We calculated the effective hole mass and band gap of 16 crystals that contain sodium with PBEsol, using VASP 6.6.1, and collect the results in the table below. Prior to these calculations, the crystal structures were relaxed with PBE. With PBEsol, calculated band gaps usually fall below the measured ones. Not every crystal treated here is necessarily one that can be made, since calculations of this kind do not show this, and some exist only on paper.

\begin{tabular}{lrr}
\hline
crystal & hole mass (mₑ) & band gap (eV) \\
\hline
Na3LiI4 (R-3m) & 0.831 & 3.535 \\
NaZr2BiO6 (C2/m) & 1.731 & 3.224 \\
Na4SiGeO6 (Cm) & 3.810 & 3.179 \\
Na3ICl2 (P-3m1) & 0.761 & 2.843 \\
NaZr2HO5 (Cm) & 1.648 & 2.826 \\
Na2TaAsO6 (R-3) & 2.173 & 2.306 \\
Na4SiGeS6 (Cm) & 1.550 & 2.275 \\
NaBiO2 (C2/m) & 4.787 & 1.524 \\
Na3AsS4 (P-42\_1c) & 1.019 & 1.431 \\
NaBiO2 (P2\_1/m) & 2.498 & 1.407 \\
Na3AuI4 (R-3m) & 0.936 & 1.337 \\
Na3NbSe4 (I-43m) & 0.652 & 1.246 \\
K2NaAlAsP (Ima2) & 2.284 & 1.162 \\
K4Na2Al2As3P (Cm) & 2.260 & 1.051 \\
Na3AsSe4 (P-42\_1c) & 0.787 & 0.470 \\
NaCrTeS4 (P2/m) & 1.410 & 0.466 \\
\hline
\end{tabular}

Across the crystals listed, the effective hole mass gives no reliable indication of the band gap.